Table of effective electron mass, elastic constant C33 and elastic constant C11 for crystals of three elements

This table covers effective electron mass, elastic constant C33 and elastic constant C11 for 10 crystals of three elements. The numbers come from calculations. They were run in VASP with PBEsol.

| crystal | electron mass (mₑ) | C33 (GPa) | C11 (GPa) |
|---|---|---|---|
| ZnSiO3 (R32) | 0.319 | 432.2 | 367 |
| CaBe2N2 (P-3m1) | 0.613 | 425.3 | 325 |
| Al5InN6 (P4/mmm) | 0.400 | 376.4 | 530 |
| Al2CO (I-42d) | 0.366 | 263.8 | 197 |
| AlCuSe2 (R-3m) | 0.344 | 251.9 | 92 |
| ZrHfO4 (I-4m2) | 0.631 | 226.9 | 356 |
| Zn4Te3Se (P3m1) | 0.097 | 105.7 | 87 |
| Ta2PbO6 (P-31m) | 0.895 | 98.4 | 242 |
| BaSnTe2 (R-3m) | 0.192 | 58.3 | 61 |
| RbLiSe (P4/nmm) | 0.252 | 35.5 | 47 |

The elastic constant C11 and the elastic constant C33 tend to rise together. A higher elastic constant C11 usually comes with a higher elastic constant C33. Some crystals may not follow. An exception is ZrHfO4 compared with Al2CO. Its elastic constant C11 is higher: 356 GPa versus 197 GPa. Its elastic constant C33 is lower: 226.9 GPa versus 263.8 GPa.